Table of band gap and effective hole mass for sheets that contain molybdenum

This memo covers 8 sheets that contain molybdenum. For each one the table gives the band gap and effective hole mass, calculated with GLLB-SC in GPAW. Structural relaxation was done separately, with PBE+D3(BJ), before the calculations reported here.

| crystal | form | band gap (eV) | hole mass (mₑ) |
|---|---|---|---|
| Mo2TeSeS2 | 2 layers | 0.589 | 1.5 |
| W2MoTeS5 | 2 layers | 1.421 | 1.4 |
| MoSe2 | 2 layers | 1.675 | 1.3 |
| MoTeSe | 3 layers | 0.741 | 0.8 |
| Mo2Se3S | single layer | 2.186 | 0.6 |
| MoS2 | single layer | 2.423 | 0.6 |
| WMoSe4 | single layer | 2.120 | 0.5 |
| W2MoSe3S3 | single layer | 2.334 | 0.5 |

MoS2 has the largest band gap in the table, at 2.423 eV, and Mo2TeSeS2 the smallest band gap, at 0.589 eV. The data show an inverse link between band gap and effective hole mass, although some crystals may not follow it. One exception is MoS2: its band gap is larger than that of WMoSe4 (2.423 eV against 2.120 eV), yet its effective hole mass is larger (0.6 mₑ against 0.5 mₑ). Crystals that contain tellurium (3 of them) average 0.917 eV in band gap, while the remaining ones average 2.148 eV.